The following values of maximum gap near the Fermi level and maximum atomic spin moment for 10 point defects in crystals that contain zinc are calculated, not measured. The calculations used PBEsol as implemented in VASP 6.6.1. The geometries come from an earlier relaxation with PBE.

| crystal | crystal structure | defect | max. gap near the Fermi level (eV) | max. spin moment of an atom (μB) |
|---|---|---|---|---|
| Cu2ZnSnS4 | I-42m | Zn-on-Sn antisite, cell of 32 atoms | 0.4 | 0.0 |
| ZnSiO3 | C2/m | Zn vacancy, cell of 29 atoms | 2.9 | 0.2 |
| CaZnF4 | I4_1/a | F vacancy, cell of 23 atoms | 3.4 | 0.3 |
| Zn4SeS3 | P3m1 | Zn vacancy (site 2 of 4), cell of 31 atoms | 1.6 | 0.0 |
| Zn2Al3InO8 | Cm | Al vacancy (site 2 of 3), cell of 27 atoms | 2.1 | 0.4 |
| MgZnSi2N4 | P2_1 | Si-on-N antisite (site 2 of 4), cell of 32 atoms | 1.9 | 0.2 |
| ZnCdTeSe | R3m | Cd vacancy, cell of 27 atoms | 0.8 | 0.0 |
| Mg3ZnF8 | Pmmm | Ag-doped, cell of 36 atoms | 3.5 | 0.6 |
| MgZn2O3 | Cmc2_1 | Zn vacancy (site 1 of 2), cell of 23 atoms | 1.6 | 0.4 |
| MgZnO2 | Cm | Zn vacancy (site 2 of 3), cell of 35 atoms | 2.0 | 0.3 |

- As a rule, though not always, a larger maximum atomic spin moment comes with a larger maximum gap near the Fermi level.
- The Zn vacancy in MgZn2O3 and the Zn vacancy in ZnSiO3 run against this trend. The maximum atomic spin moment of the Zn vacancy in MgZn2O3 is larger (0.4 μB versus 0.2 μB), while its maximum gap near the Fermi level is smaller (1.6 eV versus 2.9 eV).
- Of the crystals listed, Ag-doped Mg3ZnF8 has the largest maximum gap near the Fermi level (3.5 eV) and the Zn-on-Sn antisite in Cu2ZnSnS4 the smallest (0.4 eV).